For 12 point defects in crystals that contain iron I calculated the maximum atomic spin moment and density of states near the Fermi level with r2SCAN+rVV10, using VASP 6.6.1. The results are in the table below. Structure relaxation was done earlier with PBEsol, and I kept those structures here.

| crystal | crystal structure | defect | max. spin moment of an atom (μB) | DOS within 0.4 eV of the Fermi level (states/eV per atom) |
|---|---|---|---|---|
| NaFeAs | P4/nmm | Na-on-As antisite, cell of 24 atoms | 2.855 | 0.57 |
| FeNi | R-3m | O interstitial, cell of 33 atoms | 2.816 | 0.79 |
| FeCo2Ni4Pt | P-4m2 | Pt vacancy, cell of 31 atoms | 3.039 | 0.80 |
| Ba2NbFeO6 | P4/mmm | 25% La | 3.884 | 0.18 |
| FeNiPd2 | P2/m | Ni-on-Pd antisite (next to 4 Fe, 2 Ni and 6 Pd), cell of 32 atoms | 3.289 | 0.79 |
| AlFe3Co2 | P4/mmm | Fe vacancy (8-fold site), cell of 23 atoms | 2.920 | 0.62 |
| Fe | bcc | Fe vacancy, cell of 31 atoms | 2.712 | 0.73 |
| Li2MnFeO4 | Pmm2 | 25% Mg | 3.890 | 0.36 |
| FeGe | P6/mmm | 16.7% Si | 2.101 | 0.57 |
| Fe3Pt | Cu3Au type | 16.7% Mn | 3.643 | 0.72 |
| Fe2P | P-62m | P vacancy (site 2 of 2), cell of 26 atoms | 2.559 | 0.66 |
| Zr2Fe | I4/mcm | Fe-on-Zr antisite, cell of 24 atoms | 2.832 | 1.00 |

Density of states near the Fermi level ranges from 0.18 states/eV per atom for Ba2NbFeO6 with 25% La up to 1.00 states/eV per atom for the Fe-on-Zr antisite in Zr2Fe. In this set, maximum atomic spin moment and density of states near the Fermi level do not seem to be related in any clear way. With almost equal maximum atomic spin moments, 2.855 μB for the Na-on-As antisite in NaFeAs and 2.832 μB for the Fe-on-Zr antisite in Zr2Fe, the two still differ clearly in density of states near the Fermi level: 0.57 states/eV per atom against 1.00 states/eV per atom.